# Calculation of band gap, mean nearest-neighbour distance, ionisation energy and surface energy for films that contain zinc

In the table, calculated values of the band gap, mean nearest-neighbour distance, ionisation energy and surface energy are given for 15 films that contain zinc. The calculations were performed with VASP at the r2SCAN level.

| crystal | crystal structure | film | band gap (eV) | mean nearest-neighbour distance (Å) | ionisation energy (eV) | surface energy (J/m²) |
|---|---|---|---|---|---|---|
| ZnHgSeS(11-20) | P3m1 | 4.1 Å | 2.423 | 2.338 | 6.20 | 0.2 |
| Zn2HgTe3(11-20) | P3m1 | 6.6 Å | 1.679 | 2.637 | 5.36 | 0.2 |
| ZnCd4Te5(11-20) | R3m | 9.1 Å | 1.905 | 2.738 | 5.55 | 0.3 |
| ZnHgTeSe(11-20) | R3m | 6.5 Å | 1.290 | 2.512 | 5.53 | 0.3 |
| MgZnTe2(11-20) | P3m1 | 4.4 Å | 3.358 | 2.615 | 6.09 | 0.3 |
| Zn5TeSeS3(010) | Imm2 | 7.9 Å | 1.954 | 2.342 | 5.38 | 0.4 |
| ZnAsS(010) | Pnma | 7.4 Å | 0.479 | 2.313 | 4.98 | 0.5 |
| Zn2CdS3(110) | Cmc2_1 | 11.7 Å | 2.614 | 2.330 | 6.28 | 0.5 |
| ZnAlSbTe(11-20) | R3m | 6.5 Å | 0.845 | 2.621 | 5.31 | 0.5 |
| Zn2CdO3(110) | I4/mmm | 6.7 Å | 0.845 | 2.115 | 5.07 | 0.6 |
| Zn3SO2(110) | Cmc2_1 | 5.1 Å | 2.460 | 1.970 | 6.51 | 0.7 |
| ZnO(110) | zinc blende | 9.7 Å | 1.525 | 1.927 | 6.09 | 1.2 |
| MgZnO2(11-20) | P-6m2 | 3.5 Å | 1.954 | 1.932 | 4.94 | 1.2 |
| ZnSiN2(100) | Pna2_1 | 7.9 Å | 2.447 | 1.743 | 5.69 | 2.1 |
| Ta2ZnO6(001) | P4_2/mnm | 18.3 Å | 2.953 | 1.932 | 7.52 | 2.1 |

Crystals with a larger band gap tend to have a higher ionisation energy as well. A departure from this tendency is seen for MgZnO2(11-20) and ZnHgTeSe(11-20). Although the band gap of MgZnO2(11-20) (1.954 eV) is larger than that of ZnHgTeSe(11-20) (1.290 eV), its ionisation energy is lower, at 4.94 eV against 5.53 eV.